The table lists minimum optical phonon frequency, elastic constant C12 and elastic constant C11 for 14 crystals of space group P3m1. All values were calculated with MACE-MPA-0 in MACE.

| crystal | min. optical phonon at Γ (cm⁻¹) | C12 (GPa) | C11 (GPa) |
|---|---|---|---|
| Ta2Mo2CN3 | 58 | 248.8 | 550.78 |
| TiNb4VN6 | 30 | 189.4 | 419.77 |
| FeNi2Pt | 75 | 166.2 | 310.27 |
| TaNbCo8Mo2 | 77 | 159.9 | 347.07 |
| NiPdGe | 84 | 153.5 | 208.02 |
| HfNbN | 129 | 122.6 | 379.51 |
| FeCoPd | 90 | 105.9 | 251.74 |
| ZrNbN | 127 | 100.6 | 307.49 |
| ZrSi5SnC5 | 37 | 89.1 | 265.75 |
| Al2CoAg | 26 | 85.9 | 159.70 |
| Al3In3As2N4 | 45 | 75.8 | 140.68 |
| AlIn3Sb3N | 24 | 53.2 | 54.26 |
| AlGa4InAs6 | 32 | 48.3 | 101.86 |
| Mg2Zn3CdSe6 | 26 | 39.0 | 76.52 |

The elastic constant C12 ranges from 39.0 GPa for Mg2Zn3CdSe6 to 248.8 GPa for Ta2Mo2CN3. In most pairs of crystals, the one with the higher elastic constant C11 also has the higher elastic constant C12. Compare ZrNbN with NiPdGe. The elastic constant C11 of ZrNbN is higher: 307.49 GPa against 208.02 GPa. The elastic constant C12 of ZrNbN is lower: 100.6 GPa against 153.5 GPa. The 3 crystals that contain indium have a mean elastic constant C12 of 59.1 GPa. For the others the mean is 132.8 GPa.